Results for crystals that contain zirconium: net spin moment per atom and formation energy

The table lists the net spin moment per atom and formation energy of 6 crystals that contain zirconium, calculated with PBEsol in GPAW 26.7.0. No calculation is needed for the mean atomic mass, which follows from the formula.

\begin{tabular}{lrrr}
\hline
crystal & net moment per atom (μB) & mean atomic mass (u) & formation energy (eV/atom) \\
\hline
ZrCrAgS4 (Imma) & 0.429 & 54.19 & -0.9675 \\
ZrVS4 (Pc) & 0.167 & 45.07 & -1.0931 \\
Zr3V2N5 (Immm) & 0.246 & 44.56 & -1.5334 \\
ZrCrAgS4 (P2/m) & 0.425 & 54.19 & -0.9492 \\
ZrNi5 (F-43m) & 0.057 & 64.11 & -0.3436 \\
ZrVF6 (Fm-3m) & 0.000 & 32.02 & -3.2679 \\
\hline
\end{tabular}

Of the crystals listed, ZrNi5 has the highest formation energy, at −0.3436 eV/atom, and ZrVF6 the lowest formation energy, at −3.2679 eV/atom. The formation energy and the mean atomic mass tend to increase together across the table. Among the crystals, 3 contain vanadium. Their mean formation energy is −1.9648 eV/atom, that of the others −0.7534 eV/atom.